# Calculated maximum zone-centre phonon frequency without LO shift, minimum optical phonon frequency, elastic constant C11 and volume per atom for crystals that contain iron

Here you will find 14 crystals that contain iron together with their maximum zone-centre phonon frequency without LO shift, minimum optical phonon frequency, elastic constant C11 and volume per atom. Every value comes from a SevenNet-l3i5 calculation run in SevenNet.

```
crystal,structure,"max. phonon at Γ, no LO shift (cm⁻¹)",min. optical phonon at Γ (cm⁻¹),C11 (GPa),volume per atom (Å³)
Y4MgScFe2,R-3m,203,-36,32.33,23.5
Ti2FeS4,spinel,411,48,115.27,17.9
GaFe2Ag4Si,R-3m,184,32,143.08,16.3
FePd3,Cu3Au type,214,117,255.32,14.8
CdFe2Ru,Heusler,172,59,147.34,14.7
VFeNi3Pd3,P-4m2,253,69,216.19,12.9
MnFeNi3Pt3,P-4m2,269,59,303.48,12.7
AlFeBi2O6,R3,637,82,222.80,12.1
FeNi2Si,Heusler,235,138,132.48,11.5
FeCo3,Cu3Au type,272,138,253.25,11.2
CrFeCo6Si8,R3,436,131,292.59,11.1
FeCo3Si4,R3,423,166,308.74,10.9
AlFe3O6,R3,638,169,247.97,10.1
FeW3B8,P3m1,947,55,475.72,9.0
```

The volume per atom mostly runs against the minimum optical phonon frequency: when the minimum optical phonon frequency is higher, the volume per atom is usually smaller. The trend does not hold for FePd3 and FeW3B8. FePd3 has a higher minimum optical phonon frequency than FeW3B8 (117 cm⁻¹ and 55 cm⁻¹). Its volume per atom of 14.8 Å³ is still larger than the 9.0 Å³ of FeW3B8.

Of the crystals in the table, 3 contain cobalt. Their mean minimum optical phonon frequency is 145 cm⁻¹, while the rest average 72 cm⁻¹. The minimum optical phonon frequency spans from −36 cm⁻¹ for Y4MgScFe2 up to 169 cm⁻¹ for AlFe3O6. In the phonon table below, a negative frequency stands for an imaginary one. An imaginary frequency means the structure is not stable in this form.